These are calculated values, not measured ones: band gap and formation energy for 7 crystals that contain arsenic, computed with PBE using ABINIT. The mean atomic mass column needs no calculation, since it is fixed by the formula.

\begin{tabular}{lrrrr}
\hline
crystal & structure & band gap (eV) & formation energy (eV/atom) & mean atomic mass (u) \\
\hline
GaInAsN & R3m & 0.0 & -0.07 & 68.37 \\
In5Sb3As2 & I-4m2 & 0.0 & -0.14 & 108.92 \\
In2AsP & Cm & 0.0 & -0.23 & 83.88 \\
Ga4Sb2AsP & Pm & 0.0 & -0.24 & 78.54 \\
Ga6SbAs2P3 & P3m1 & 0.0 & -0.30 & 65.24 \\
Al2Ga2AsP3 & Amm2 & 1.4 & -0.50 & 45.16 \\
Mg2AsI & R3m & 0.7 & -0.66 & 62.61 \\
\hline
\end{tabular}

The formation energy and the band gap tend to move in opposite directions in this table. The trend breaks for Al2Ga2AsP3 and Mg2AsI. Although Al2Ga2AsP3 has the higher formation energy of the two (-0.50 eV/atom and -0.66 eV/atom), its band gap is larger, at 1.4 eV against 0.7 eV.